**Computed distance to the site's neighbours, density of states near the Fermi level and change in volume per atom for point defects in crystals that contain magnesium**

The following table summarizes the distance to the site's neighbours, density of states near the Fermi level and change in volume per atom of 10 point defects in crystals that contain magnesium, as calculated with the unnamed plane-wave code at the r2SCAN level.

| crystal | crystal structure | defect | mean distance to neighbours (Å) | DOS within 0.4 eV of the Fermi level (states/eV per atom) | change in volume (%) |
|---|---|---|---|---|---|
| Ba2MgGa7 | P-4m2 | 10% La | 3.4786 | 0.267 | -0.94 |
| BaMg2Zn2Si3 | P-4m2 | Cs-doped, cell of 32 atoms | 3.4528 | 0.176 | 1.13 |
| YMgCu | P-62m | 16.7% Lu | 3.1411 | 0.764 | -1.01 |
| Mg4CdTe4Se | R-3m | Sb-doped, cell of 30 atoms | 2.9686 | 0.168 | -0.16 |
| MgPd3 | Cu3Au type | 11.1% Ce | 2.8436 | 0.756 | 1.80 |
| CaMgHf2P4 | P4/mmm | In-doped, cell of 64 atoms | 2.7014 | 0.207 | 0.38 |
| Mg2Pt | I4/mcm | Mn-doped, cell of 24 atoms | 2.6761 | 0.298 | -0.68 |
| CaMgSi2Ge2 | R3m | Sn-doped, cell of 24 atoms | 2.6131 | 0.177 | 2.18 |
| MgB2 | P6/mmm | Ag-doped, cell of 72 atoms | 2.5341 | 0.206 | 0.31 |
| MgCu2O3 | Pmmn | 16.7% F | 2.2524 | 0.440 | 3.99 |

Of all entries, YMgCu with 16.7% Lu shows the highest density of states near the Fermi level (0.764 states/eV per atom) and Sb-doped Mg4CdTe4Se the lowest (0.168 states/eV per atom). When the density of states near the Fermi level is compared with the change in volume per atom, no clear pattern emerges.